All values in the table are calculated results: the estimated Vickers hardness and lattice parameter a of 9 crystals with the wurtzite structure, obtained with LDA in VASP.

```
crystal	estimated Vickers hardness (GPa)	a (Å)
BN	61	2.53
SiC	29	3.06
AlN	19	3.09
GaN	17	3.16
BP	25	3.16
InN	8	3.51
InP	5	4.12
SiSn	6	4.22
GeSn	5	4.27
```

In general, the estimated Vickers hardness goes down as the lattice parameter a goes up, although not in every case. One case that goes against this is BP compared with AlN. With a lattice parameter a of 3.16 Å against 3.09 Å, BP has the larger lattice parameter a, but its estimated Vickers hardness of 25 GPa is higher than the 19 GPa of AlN. We can follow a single element down its group in BN 2.53 Å, AlN 3.09 Å, GaN 3.16 Å, InN 3.51 Å. The lattice parameter a increases at each step.